Calculated mean nearest-neighbour distance and density for crystals that contain nickel

The table lists 10 crystals that contain nickel together with their mean nearest-neighbour distance and density, as calculated with PET-OMat-S in UPET. The mean atomic mass in the table follows from the formula alone, so no calculation was needed for it.

\begin{tabular}{lrrrr}
\hline
crystal & structure & mean nearest-neighbour distance (Å) & density (g/cm³) & mean atomic mass (u) \\
\hline
YbNiSb & half-Heusler & 2.7170 & 9.5 & 117.8 \\
Ni3Ag3Sn2 & P-4m2 & 2.7011 & 9.7 & 92.1 \\
NiMo & R-3m & 2.6658 & 9.5 & 77.3 \\
Al2NiPt & P4/mmm & 2.5572 & 9.6 & 76.9 \\
NiCu2Ag & P3m1 & 2.5493 & 9.3 & 73.4 \\
CoNi5CuPt & I2\_12\_12\_1 & 2.4859 & 11.0 & 76.4 \\
NiPd2IrSi4 & Pm & 2.3861 & 8.4 & 72.0 \\
Ni3RuSi8 & Cmmm & 2.3639 & 5.0 & 41.8 \\
Mn2NiS4 & spinel & 2.2192 & 4.5 & 42.4 \\
Fe2Co3NiO8 & R-3m & 1.9357 & 5.6 & 33.9 \\
\hline
\end{tabular}

Where the density is higher, the mean atomic mass is usually higher too. CoNi5CuPt and YbNiSb go against this. The density of CoNi5CuPt is higher (11.0 g/cm³ versus 9.5 g/cm³), but its mean atomic mass, 76.4 u, is lower than the 117.8 u of YbNiSb. YbNiSb ends up less dense than CoNi5CuPt despite its heavier atoms, because its volume per atom is 20.59 Å³ while that of CoNi5CuPt is 11.58 Å³. The extra room per atom is enough to account for it. A further exception is Fe2Co3NiO8 compared with Mn2NiS4. Although the density of Fe2Co3NiO8 is higher (5.6 g/cm³ versus 4.5 g/cm³), its mean atomic mass is lower (33.9 u versus 42.4 u). Although the atoms of Mn2NiS4 are heavier than those of Fe2Co3NiO8, Mn2NiS4 is less dense. Each atom in Mn2NiS4 occupies 15.73 Å³, compared with 9.99 Å³ in Fe2Co3NiO8, and that larger volume accounts for the difference. YbNiSb and Al2NiPt have almost the same density (9.5 g/cm³ and 9.6 g/cm³), but their mean atomic mass differs clearly, 117.8 u against 76.9 u. At the top end of the density column is CoNi5CuPt (11.0 g/cm³), and at the bottom end is Mn2NiS4 (4.5 g/cm³).